The table listed the volume per atom, density and band gap of 10 crystals of space group Imm2, calculated with LDA in CP2K. The mean atomic mass came from the formula alone and needed no calculation.

\begin{tabular}{lrrrr}
\hline
crystal & volume per atom (Å³) & density (g/cm³) & band gap (eV) & mean atomic mass (u) \\
\hline
GaIn4Sb5 & 32.50 & 5.81 & 0.000 & 114 \\
Mg3Te2Se & 30.50 & 3.69 & 1.928 & 68 \\
GaIn4As5 & 26.50 & 5.66 & 0.000 & 90 \\
Ga2InAs3 & 23.91 & 5.55 & 0.000 & 80 \\
GaIn4P5 & 23.79 & 4.77 & 0.626 & 68 \\
Si7GeSn2 & 22.11 & 3.80 & 0.000 & 51 \\
Ga2InP3 & 21.32 & 4.51 & 1.151 & 58 \\
AlB3As2N2 & 14.54 & 3.39 & 0.000 & 30 \\
Si5Ge2C3 & 13.04 & 4.10 & 0.000 & 32 \\
Zr2SiGeO8 & 10.41 & 5.46 & 2.342 & 34 \\
\hline
\end{tabular}

Crystals with a higher mean atomic mass tended to have a larger volume per atom as well. The tendency did not hold for Zr2SiGeO8 and AlB3As2N2. With a higher mean atomic mass (34 u against 30 u), Zr2SiGeO8 nevertheless had the smaller volume per atom of the two (10.41 Å³ against 14.54 Å³). A mean volume per atom of 15.19 Å³ was found for the 3 crystals that contain germanium, compared with 24.72 Å³ for the remainder. The largest volume per atom was calculated for GaIn4Sb5, at 32.50 Å³, and the smallest volume per atom for Zr2SiGeO8, at 10.41 Å³.